# Calculated electron–phonon coupling constant and mean nearest-neighbour distance of crystals of three elements

This section collects electron–phonon coupling constant and mean nearest-neighbour distance for 14 crystals of three elements. The values are results of r2SCAN calculations carried out with the unnamed code.

| crystal | structure | electron–phonon coupling λ | mean nearest-neighbour distance (Å) |
|---|---|---|---|
| Ti3Ta3Si4 | Amm2 | 0.203 | 2.502 |
| Ni2SiGe | Pmm2 | 0.228 | 2.333 |
| Ta2Al3Pt | P6_3/mmc | 0.159 | 2.628 |
| Al2CoRu | Heusler | 0.119 | 2.520 |
| TaNbC2 | P-4m2 | 0.542 | 2.086 |
| VW2N3 | R32 | 0.746 | 2.133 |
| SrSi2Sn2 | P-3m1 | 0.365 | 2.798 |
| Zr3C2N | I4/mmm | 0.422 | 2.325 |
| Hf3CuN4 | Pm-3m | 0.421 | 2.238 |
| ZrTi3N4 | Pm-3m | 0.920 | 2.172 |
| Zr2CN | R-3m | 0.489 | 2.321 |
| Nb2AlN | P6_3/mmc | 0.336 | 2.356 |
| ZrCu2Si2 | I4/mmm | 0.252 | 2.424 |
| TiNbSi4 | F222 | 0.197 | 2.537 |

The electron–phonon coupling constant ranges from 0.119 for Al2CoRu to 0.920 for ZrTi3N4. When the crystals are compared pairwise, the one with the larger mean nearest-neighbour distance mostly has the smaller electron–phonon coupling constant. Against this trend, SrSi2Sn2 has a larger mean nearest-neighbour distance than Ti3Ta3Si4 (2.798 Å versus 2.502 Å), and still the electron–phonon coupling constant of SrSi2Sn2 is larger: 0.365 against 0.203. The comparison of ZrTi3N4 with TaNbC2 also runs against the tendency. Although the mean nearest-neighbour distance of ZrTi3N4 is larger (2.172 Å against 2.086 Å), its electron–phonon coupling constant of 0.920 is larger than the 0.542 found for TaNbC2. The 6 crystals that contain nitrogen have a mean electron–phonon coupling constant of 0.556, the others one of 0.258.